Calculations with PBE, carried out in GPAW, provide the work function and density of states near the Fermi level of the 7 films that contain tin listed in the table below. Structural relaxation had been carried out beforehand with PBEsol, and the resulting structures were used without further change.

```
crystal           crystal structure                    film  work function (eV)  DOS within 0.2 eV of the Fermi level (states/eV per atom)
Pt4Si2GeSn(100)                   –  7 Å, Sn at the surface                 4.7                                                       0.39
PdSn(001)                      Pnma                   9.4 Å                 4.2                                                       0.53
PdSn4(110)                     Ccce                   8.4 Å                 4.2                                                       0.45
Al2Sn(100)                        –  9 Å, Al at the surface                 4.1                                                       0.51
Li2AgSn2(001)              I4_1/amd                   9.9 Å                 3.8                                                       0.52
SnPb(11-20)                    R-3m                  10.2 Å                 3.8                                                       0.55
Li2Hf3Sn5(11-20)                  –  8 Å, Li at the surface                 3.5                                                       0.66
```

Among these crystals, the density of states near the Fermi level is highest for Li2Hf3Sn5(11-20) (0.66 states/eV per atom) and lowest for Pt4Si2GeSn(100) (0.39 states/eV per atom). On the whole, the density of states near the Fermi level is lower where the work function is larger. The tendency does not hold for PdSn(001) and Al2Sn(100). The work function is 4.2 eV for PdSn(001) and 4.1 eV for Al2Sn(100), but the density of states near the Fermi level of PdSn(001), 0.53 states/eV per atom, is higher than the 0.51 states/eV per atom of Al2Sn(100).